### Exercise on point defects in crystals that contain hafnium: substitution energy and change in volume per atom

We start from 13 point defects in crystals that contain hafnium. For each of them the table gives the substitution energy and change in volume per atom, calculated at the PBEsol level with VASP 6.6.1.

| crystal | crystal structure | defect | substitution energy (eV) | change in volume (%) |
|---|---|---|---|---|
| Hf4BC3 | Pm-3m | N-doped, cell of 32 atoms | -3.83 | -1.07 |
| ZrHf | WC type | Sc-doped, cell of 36 atoms | -0.12 | 0.14 |
| HfNi2Si2 | I4/mmm | Pt-doped, cell of 25 atoms | 0.03 | 1.94 |
| Hf6C5 | C2/m | P-doped, cell of 33 atoms | 0.56 | 2.41 |
| ZrHf4N5 | R-3m | C-doped, cell of 30 atoms | 1.46 | 0.57 |
| Zr3HfN4 | Pm-3m | B-doped, cell of 32 atoms | 2.56 | 1.19 |
| Hf2SiSnO8 | I-4m2 | Y-doped, cell of 24 atoms | 2.72 | 3.37 |
| HfTiC | Cmmm | Ag-doped, cell of 24 atoms | 2.74 | 0.25 |
| HfTi2N3 | I4/mmm | Mo-doped, cell of 30 atoms | 2.93 | -1.28 |
| ZrHfO4 | Pc | La-doped, cell of 24 atoms | 3.47 | 4.86 |
| Ba2HfO4 | I4/mmm | V-doped, cell of 35 atoms | 3.55 | -2.01 |
| Zr2Hf2CN3 | R-3m | W-doped, cell of 32 atoms | 3.69 | -1.13 |
| HfSiS | P4/nmm | Pb-doped, −1% biaxial strain in the (001) plane, cell of 24 atoms | 5.14 | 2.66 |

In this table the change in volume per atom and the substitution energy show no clear relation to each other. These are neutral defects. The energies assume that atoms are exchanged with the pure elements.